The surface energy and mean nearest-neighbour distance of films with (100) faces that contain nickel

Here we collect calculated values of the surface energy and mean nearest-neighbour distance for 12 films with (100) faces that contain nickel. Every value comes from PBEsol calculations run in VASP.

```
crystal           crystal structure    film  surface energy (J/m²)  mean nearest-neighbour distance (Å)
CaNiAgP2(100)                 I-4m2   4.0 Å                   0.90                                2.409
Al5Ni(100)                     C2/m  13.3 Å                   0.92                                2.572
Sc2InNi2(100)                P4/mbm   3.5 Å                   1.59                                2.462
Al3CoNi2(100)                  Cmmm   8.1 Å                   1.87                                2.417
Al5CoNi2Rh2(100)               C2/m  17.6 Å                   2.03                                2.443
NiIrSi2(100)                 Pmn2_1   3.4 Å                   2.11                                2.230
Ni7RuSi4(100)                  C2/m  10.1 Å                   2.21                                2.289
NiCu(100)                      C2/m   9.9 Å                   2.34                                2.407
NbNi3(100)                     Pmmn   8.4 Å                   2.48                                2.485
CoNi6(100)                     C2/m   9.9 Å                   2.62                                2.400
Fe5Ni2(100)                    C2/m  12.2 Å                   2.66                                2.402
Ni4WMo(100)                    C2/m   3.8 Å                   3.00                                2.553
```

For the mean nearest-neighbour distance, the extremes are Al5Ni(100) (2.572 Å) and NiIrSi2(100) (2.230 Å), the former being the largest and the latter the smallest. Across the table, the surface energy does not follow the mean nearest-neighbour distance in any clear way.